Using PET-MAD-S 1.6+D3(BJ) as implemented in UPET, the elastic constant C44 and density were computed for 11 crystals that contain silver. The table summarizes these values.

```
crystal	C44 (GPa)	density (g/cm³)
Ag4I3Cl (P3m1)	5	5.850
YAgSe2 (P3m1)	5	5.682
KAgTe (P4/nmm)	10	5.184
Mg2AgSb (Heusler)	11	5.659
NaAgSe (P4/nmm)	12	5.095
CdAg2SnTe4 (I-42m)	15	5.952
GaAgSe2 (I-42d)	19	5.707
VAgO3 (Fd-3m)	50	5.803
AgNbO3 (Fd-3m)	54	5.897
TaAgO3 (Fd-3m)	71	7.999
AgPO3 (Fd-3m)	120	6.464
```

Little separates Ag4I3Cl and AgNbO3 in density (5.850 g/cm³ and 5.897 g/cm³), but their elastic constant C44 clearly differs, at 5 GPa and 54 GPa respectively. In general, the elastic constant C44 is higher where the density is higher, with some exceptions. The comparison of Ag4I3Cl with NaAgSe runs against this pattern. Although Ag4I3Cl has a higher density (5.850 g/cm³ versus 5.095 g/cm³), its elastic constant C44 of 5 GPa is lower than that of NaAgSe (12 GPa). If the table is divided into the 4 crystals that contain oxygen and the others, the mean elastic constant C44 of the two groups is 74 GPa and 11 GPa respectively.